## Point defects in crystals that contain manganese: maximum atomic spin moment and density of states near the Fermi level

The table lists maximum atomic spin moment and density of states near the Fermi level for 10 point defects in crystals that contain manganese. All values were calculated with LDA in CP2K 2026.2. The structures used here come from a prior relaxation with PBE.

| crystal | crystal structure | defect | max. spin moment of an atom (μB) | DOS within 0.4 eV of the Fermi level (states/eV per atom) |
|---|---|---|---|---|
| CaMnSi | P4/nmm | Ge-doped, cell of 24 atoms | 2.45 | 0.720 |
| MnSn2 | I4/mcm | 12.5% Mo | 3.13 | 0.659 |
| MnNiCu2As2 | P2_1/m | 25% Sb | 3.82 | 0.511 |
| MnCdO2 | R-3m | Bi-doped, cell of 28 atoms | 4.69 | 0.109 |
| MnIn2FeO6 | P-6m2 | In vacancy, cell of 29 atoms | 3.56 | 0.256 |
| KMn2As2 | I4/mmm | Cu-doped, cell of 25 atoms | 3.60 | 0.554 |
| V2MnFe | P4/mmm | 25% Cr | 0.55 | 0.787 |
| Mn6SnBi | P-6m2 | Mn vacancy (10-fold site), cell of 23 atoms | 3.11 | 1.107 |
| MnGa2S4 | – | Bi-doped, sheet, cell of 28 atoms | 4.42 | 0.268 |
| Mn2Al2GaGe | P4mm | Ga vacancy, cell of 23 atoms | 2.47 | 0.546 |

The data show an inverse tendency. A higher density of states near the Fermi level generally comes with a smaller maximum atomic spin moment. MnSn2 with 12.5% Mo and the Ga vacancy in Mn2Al2GaGe are an example of an exception. Although the density of states near the Fermi level of MnSn2 with 12.5% Mo is higher, at 0.659 states/eV per atom against 0.546 states/eV per atom, its maximum atomic spin moment is larger, at 3.13 μB against 2.47 μB. The density of states near the Fermi level is highest for the Mn vacancy in Mn6SnBi (1.107 states/eV per atom) and lowest for Bi-doped MnCdO2 (0.109 states/eV per atom).